Computed formation energies of crystals that contain tellurium

For 12 crystals that contain tellurium, the table gives the formation energies that GPAW 26.7.0 yields at the PBEsol level. The mean atomic mass does not come from the calculations but follows from the formula.

\begin{tabular}{lrr}
\hline
crystal & mean atomic mass (u) & formation energy (eV/atom) \\
\hline
Te3Se5 (Pm-3m) & 97 & 0.062 \\
RbHfAgTe3 (P2\_1/m) & 126 & -0.754 \\
CaTe3 (P4/mmm) & 106 & -0.757 \\
Pb4TeSeS2 (P2/m) & 137 & -0.479 \\
Ge3Sn2Te5 (C2/m) & 109 & -0.162 \\
Mg2Zn3CdTe6 (P3m1) & 94 & -0.514 \\
Ba2TiTe4 (I4/mmm) & 119 & -1.209 \\
GaInTeSe (Ima2) & 98 & -0.358 \\
SnPbTeSe (P4/mmm) & 133 & -0.356 \\
Cd6TeSe3S2 (P3m1) & 92 & -0.538 \\
Te8O (C2) & 115 & -0.093 \\
LiTa2AgTe6 (C2/m) & 124 & -0.366 \\
\hline
\end{tabular}

The table places Te3Se5 at the top in formation energy, with 0.062 eV/atom, and Ba2TiTe4 at the bottom, with -1.209 eV/atom. We find no clear link between the mean atomic mass and the formation energy in this set.